For 12 crystals of three elements, the formation energy, density and volume per atom given below were calculated with PBE using GPAW. Calculations with PBE typically overestimate volumes somewhat, which leads to densities slightly below measured ones.

```
crystal	structure	formation energy (eV/atom)	density (g/cm³)	volume per atom (Å³)
CsGaS2	C2/c	-1.076	3.342	33.14
LaYCl6	P-6	-2.373	3.557	25.70
Al3As2P	C222_1	-0.532	3.198	22.65
SrAlGa3	I-4m2	-0.372	4.909	21.91
LaAl3Ni	I4mm	-0.557	4.753	19.46
In3Cu5O4	C2	-0.427	5.669	17.73
ScNbSi2	Pmn2_1	-0.744	4.866	16.55
ZrTiSi2	P2_1/m	-0.830	4.937	16.42
TlCu7O4	P2/m	-0.387	6.538	15.09
Ti3WSi4	Pm	-0.567	6.215	14.69
ZrHfO4	P2_1/c	-3.426	7.144	12.93
SnC2O6	C222	-0.809	3.584	12.29
```

A higher density tends to go with a smaller volume per atom, although not in every case. In3Cu5O4 has a higher density than SnC2O6 (5.669 g/cm³ against 3.584 g/cm³), yet its volume per atom is larger, at 17.73 Å³ against 12.29 Å³. The higher density of In3Cu5O4 compared with SnC2O6 follows entirely from its greater mean atomic mass, 60.5 u against 26.5 u, which outweighs its larger volume per atom. Averaged over the 4 crystals that contain oxygen, the volume per atom is 14.51 Å³, compared with 21.32 Å³ for the remaining entries. Although their density is almost equal (3.557 g/cm³ for LaYCl6, 3.584 g/cm³ for SnC2O6), the two crystals differ markedly in volume per atom, with 25.70 Å³ and 12.29 Å³. Of all entries, the largest volume per atom belongs to CsGaS2 (33.14 Å³) and the smallest volume per atom to SnC2O6 (12.29 Å³).